## Formation energy and lattice parameter a in crystals of space group P3m1 that contain nitrogen

For 16 crystals of space group P3m1 that contain nitrogen, the formation energy and lattice parameter a were calculated with revPBE using SIESTA 5.4.2, and the results are collected in the following table.

\begin{tabular}{lrr}
\hline
crystal & formation energy (eV/atom) & a (Å) \\
\hline
ZnSiN2 & -0.4639 & 3.091 \\
InBN2 & 0.1817 & 3.109 \\
TaNbN2 & -0.8376 & 3.183 \\
GaAlN2 & -0.9284 & 3.189 \\
ZrHfN2 & -1.7697 & 3.191 \\
ZnGeN2 & 0.0031 & 3.254 \\
ScAlN2 & -1.5325 & 3.354 \\
ScGaN2 & -1.0955 & 3.414 \\
GaInN2 & -0.1158 & 3.439 \\
ZnSnN2 & 0.1415 & 3.465 \\
MgSnN2 & -0.2112 & 3.501 \\
YAlN2 & -1.2769 & 3.505 \\
YGaN2 & -0.8759 & 3.598 \\
Al3P2N & -0.6132 & 3.660 \\
Al3AsPN & -0.4955 & 3.721 \\
YScN2 & -1.7713 & 3.882 \\
\hline
\end{tabular}

Sorting the crystals by lattice parameter a reveals no consistent pattern in their formation energy. Averaged over the 3 crystals that contain yttrium, the lattice parameter a is 3.662 Å. For the remaining crystals the mean is 3.352 Å. The lattice parameter a ranges from 3.091 Å for ZnSiN2 to 3.882 Å for YScN2. In the series ZnSiN2 3.091 Å, ZnGeN2 3.254 Å, ZnSnN2 3.465 Å, only one element changes, moving down a group of the periodic table, and the lattice parameter a rises at each step.